# Table of density, volume per atom, formation energy and band gap for crystals of space group Cm

Each row is one of 13 crystals of space group Cm. The columns give the density, volume per atom, formation energy and band gap. These were calculated in VASP 6.6.1 with r2SCAN.

\begin{tabular}{lrrrr}
\hline
crystal & density (g/cm³) & volume per atom (Å³) & formation energy (eV/atom) & band gap (eV) \\
\hline
KPH2SeO3 & 2.8 & 14.85 & -1.6060 & 4.6 \\
B4SbN3 & 3.9 & 10.90 & -0.3561 & 0.0 \\
Al2In4Sb3P3 & 4.8 & 28.09 & -0.2772 & 0.3 \\
AlIn5Sb6 & 5.4 & 34.18 & -0.2403 & 0.3 \\
Cd6TeSe5 & 5.5 & 29.92 & -0.7130 & 0.8 \\
Ge2Bi2Te3S2 & 5.9 & 31.80 & -0.1185 & 0.8 \\
NbMo2Si5Ge & 6.5 & 14.05 & -0.3759 & 0.0 \\
CdSnO3 & 7.4 & 12.56 & -1.5360 & 0.7 \\
ZrHfTi2MoN5 & 8.3 & 10.66 & -1.6458 & 0.0 \\
MnCo2Ni4PtB8 & 8.7 & 8.20 & -0.2103 & 0.0 \\
Zr3W3C5 & 10.6 & 12.55 & -0.5484 & 0.0 \\
Hf7TiC5 & 11.7 & 14.82 & -0.9222 & 0.0 \\
NbW2C3 & 12.7 & 10.81 & -0.2228 & 0.0 \\
\hline
\end{tabular}

The volume per atom is largest for AlIn5Sb6 (34.18 Å³) and smallest for MnCo2Ni4PtB8 (8.20 Å³). Crystals with a larger band gap mostly have a larger volume per atom. Compare KPH2SeO3 and AlIn5Sb6. KPH2SeO3 has a larger band gap, 4.6 eV against 0.3 eV. Yet its volume per atom is smaller, 14.85 Å³ against 34.18 Å³. The 3 crystals that contain antimony have a mean volume per atom of 24.39 Å³. The others have a mean of 16.02 Å³.